Calculated band gap and formation energy of crystals of space group P-6m2 that contain bismuth

Calculated values (r2SCAN+D3(BJ), the unnamed code) of the band gap and formation energy for 6 crystals of space group P-6m2 that contain bismuth follow. Mean atomic mass comes from the formula alone, not from the calculations.

| crystal | band gap (eV) | mean atomic mass (u) | formation energy (eV/atom) |
|---|---|---|---|
| K3In3Bi2 | 0.000 | 110 | -0.1456 |
| K3Au3Bi2 | 0.000 | 141 | -0.0726 |
| K3Ag3Bi2 | 0.000 | 107 | -0.0149 |
| K3Na3Bi2 | 0.398 | 76 | -0.4778 |
| K3Li3Bi2 | 0.646 | 70 | -0.4038 |
| LiBiO2 | 1.365 | 62 | -1.4455 |

As a rule, a larger band gap goes with a lower formation energy, though not in every case. Compare K3Li3Bi2 with K3Na3Bi2: band gap 0.646 eV against 0.398 eV, formation energy -0.4038 eV/atom against -0.4778 eV/atom. The band gap of K3Li3Bi2 is larger, yet its formation energy is higher. Of all entries, K3Ag3Bi2 has the highest formation energy, at -0.0149 eV/atom, and LiBiO2 the lowest, at -1.4455 eV/atom.